**Table of volume per atom, elastic constant C44 and elastic constant C13 for crystals with the rutile structure**

This entry covers 7 crystals with the rutile structure. Their volume per atom, elastic constant C44 and elastic constant C13 were calculated with PBE, using CP2K.

| crystal | volume per atom (Å³) | C44 (GPa) | C13 (GPa) |
|---|---|---|---|
| CaH2 | 15.3 | 22.07 | 27 |
| TeO2 | 15.2 | 47.49 | 116 |
| HfO2 | 12.5 | 109.89 | 146 |
| ZnF2 | 12.3 | 30.97 | 81 |
| WO2 | 11.1 | 153.77 | 153 |
| RuO2 | 10.7 | 109.59 | 188 |
| SiO2 | 8.0 | 229.04 | 174 |

Where the volume per atom is larger, the elastic constant C13 is mostly lower. TeO2 and ZnF2 do not fit the tendency. The volume per atom is 15.2 Å³ for TeO2 and 12.3 Å³ for ZnF2. The elastic constant C13 is 116 GPa for TeO2 and 81 GPa for ZnF2, so the elastic constant C13 of TeO2 is higher. The volume per atom hardly separates HfO2 (12.5 Å³) from ZnF2 (12.3 Å³). The elastic constant C13 does, with 146 GPa against 81 GPa. Of all entries, CaH2 shows the largest volume per atom (15.3 Å³). The smallest volume per atom belongs to SiO2 (8.0 Å³).